Table of density, formation energy and volume per atom for crystals that contain zirconium

The table lists the density, formation energy and volume per atom of 9 crystals that contain zirconium, calculated with optB88-vdW in CP2K.

```
crystal           density (g/cm³)  formation energy (eV/atom)  volume per atom (Å³)
ZrHfBr3Cl5 (P1)             3.916                      -2.003                 29.12
ZrSnS4 (P2/m)               4.029                      -1.102                 23.23
ZrAl3 (I4/mmm)              4.077                      -0.506                 17.53
Zr3Se2S4 (P-3m1)            4.331                      -1.680                 23.85
ZrVMo2Si4 (Pmm2)            5.905                      -0.156                 15.69
Zr3NbMo2N6 (Cm)             7.620                      -1.229                 11.67
ZrTaSi2Ge2 (C2)             7.787                      -0.298                 16.83
Zr2Rh (I4/mcm)              7.921                      -0.585                 19.94
ZrW3Si5 (Cm)                9.401                      -0.069                 15.37
```

In the table, the highest formation energy belongs to ZrW3Si5 (-0.069 eV/atom) and the lowest formation energy to ZrHfBr3Cl5 (-2.003 eV/atom). On the whole, the volume per atom falls as the formation energy rises, though not in every case. A counterexample is ZrAl3, whose formation energy of -0.506 eV/atom is higher than the -1.229 eV/atom of Zr3NbMo2N6, while its volume per atom, 17.53 Å³, is larger than the 11.67 Å³ found for Zr3NbMo2N6. For the 3 crystals that contain silicon, the formation energy averages -0.174 eV/atom. The remaining crystals average -1.184 eV/atom.

Whether every one of these crystals can be made is not settled by such calculations. Some exist only on paper.